Films that contain tungsten: calculated work function and density of states near the Fermi level

Using the unnamed code, I obtained the work function and density of states near the Fermi level of 9 films that contain tungsten at the PBE level. These calculated values are listed in the table.

```json
[
  {"crystal": "RuWO4(100)", "crystal structure": "–", "film": "10 Å, O at the surface", "work function (eV)": 5.55, "DOS within 0.2 eV of the Fermi level (states/eV per atom)": 0.635},
  {"crystal": "W3AsC2(11-20)", "crystal structure": "–", "film": "9 Å, As at the surface", "work function (eV)": 4.85, "DOS within 0.2 eV of the Fermi level (states/eV per atom)": 0.448},
  {"crystal": "WC(11-20)", "crystal structure": "–", "film": "9 Å, C at the surface", "work function (eV)": 4.55, "DOS within 0.2 eV of the Fermi level (states/eV per atom)": 0.496},
  {"crystal": "AlW2N(10-10)", "crystal structure": "P6_3/mmc", "film": "12.3 Å", "work function (eV)": 4.42, "DOS within 0.2 eV of the Fermi level (states/eV per atom)": 0.512},
  {"crystal": "Nb3W4Mo11(100)", "crystal structure": "–", "film": "8 Å, W at the surface", "work function (eV)": 4.15, "DOS within 0.2 eV of the Fermi level (states/eV per atom)": 0.840},
  {"crystal": "ZrTaW2Si4(010)", "crystal structure": "–", "film": "10 Å, Ta at the surface", "work function (eV)": 4.08, "DOS within 0.2 eV of the Fermi level (states/eV per atom)": 0.883},
  {"crystal": "TaW3(0001)", "crystal structure": "R-3m", "film": "5.6 Å", "work function (eV)": 4.02, "DOS within 0.2 eV of the Fermi level (states/eV per atom)": 0.955},
  {"crystal": "WSiSn(0001)", "crystal structure": "–", "film": "9 Å, Sn at the surface", "work function (eV)": 3.65, "DOS within 0.2 eV of the Fermi level (states/eV per atom)": 0.731},
  {"crystal": "Zr3TiRuW2Si2(010)", "crystal structure": "–", "film": "12 Å, Ti at the surface", "work function (eV)": 3.62, "DOS within 0.2 eV of the Fermi level (states/eV per atom)": 0.895}
]
```

Of the crystals in the table, RuWO4(100) has the largest work function, 5.55 eV, and Zr3TiRuW2Si2(010) has the smallest, 3.62 eV. Crystals with a higher density of states near the Fermi level tend to have a smaller work function, although the trend is not strict. This does not hold for RuWO4(100) and WC(11-20). Although RuWO4(100) has the higher density of states near the Fermi level (0.635 states/eV per atom against 0.496 states/eV per atom), its work function (5.55 eV) is larger than that of WC(11-20) (4.55 eV). Of the crystals in the table, 3 contain silicon. Their work function averages 3.78 eV, against 4.59 eV for all others.